**Films that contain arsenic: ionisation energy, band gap and electron affinity**

This table lists the ionisation energy, band gap and electron affinity of 10 films that contain arsenic, calculated with RPBE in GPAW. All calculations start from structures previously relaxed with PBEsol.

| crystal | crystal structure | film | ionisation energy (eV) | band gap (eV) | electron affinity (eV) |
|---|---|---|---|---|---|
| K4ZnAs2(11-20) | R-3m | 14.2 Å | 2.78 | 0.48 | 2.303 |
| Cu2AsBr(11-20) | P3m1 | 5.3 Å | 4.23 | 0.41 | 3.821 |
| Al3BiAs2(100) | I-4m2 | 8.3 Å | 4.31 | 0.45 | 3.866 |
| InAs(10-10) | wurtzite | 14.9 Å | 4.65 | 0.58 | 4.071 |
| B2SbAs(11-20) | R3m | 7.1 Å | 4.72 | 0.42 | 4.292 |
| In2SbAs(11-20) | P3m1 | 6.7 Å | 4.89 | 0.77 | 4.118 |
| AlGa3As2P2(010) | Cm | 9.8 Å | 5.06 | 0.93 | 4.131 |
| AlInAsP(010) | Cc | 12.2 Å | 5.12 | 1.29 | 3.827 |
| AlGa2AsP2(11-20) | P3m1 | 9.8 Å | 5.15 | 0.93 | 4.221 |
| Mg2AsCl(11-20) | R3m | 8.7 Å | 5.22 | 1.03 | 4.191 |

Values of the band gap lie between 0.41 eV, for Cu2AsBr(11-20), and 1.29 eV, for AlInAsP(010). As a tendency, the ionisation energy is higher for crystals whose band gap is larger.

The tendency does not hold for K4ZnAs2(11-20) and B2SbAs(11-20). Although the band gap of K4ZnAs2(11-20) is larger (0.48 eV compared with 0.42 eV), its ionisation energy, 2.78 eV, is lower than that of B2SbAs(11-20), 4.72 eV. The 3 crystals that contain phosphorus have a mean band gap of 1.05 eV, compared with 0.59 eV for the others.